Table of density and volume per atom for crystals that contain gallium

Using tblite, the density and volume per atom of 10 crystals that contain gallium were calculated with GFN1-xTB. The results are tabulated below. The mean atomic mass was obtained from the formula, not from the calculations.

```
crystal,mean atomic mass (u),density (g/cm³),volume per atom (Å³)
Al5GaP6 (Cm),33,2.50,21.6
Al2Ga2As3N (Cm),54,4.60,19.5
Al2Ga3As5 (Cm),64,4.59,23.1
Al2Ga2SbAs3 (P3m1),67,4.69,23.9
Al4Ga3As2P5 (R3m),44,3.34,22.1
Ga2O3 (R-3),37,5.78,10.8
AlGaInAs3 (Cc),73,5.14,23.5
Ga6InAs7 (R3m),76,5.19,24.2
Al3Ga2As5 (Imm2),60,4.37,22.6
Ga3InAs4 (Pmm2),78,5.33,24.3
```

Where the mean atomic mass is higher, the volume per atom is usually larger too. One exception is given by Al2Ga2As3N and Al5GaP6, with values of mean atomic mass of 54 u and 33 u and values of volume per atom of 19.5 Å³ and 21.6 Å³. Here the crystal with the higher mean atomic mass, Al2Ga2As3N, has the smaller volume per atom.

A mean volume per atom of 24.0 Å³ is found for the 3 crystals that contain indium. For the others, the mean is 20.5 Å³. The volume per atom is largest for Ga3InAs4 and smallest for Ga2O3, with values of 24.3 Å³ and 10.8 Å³ respectively.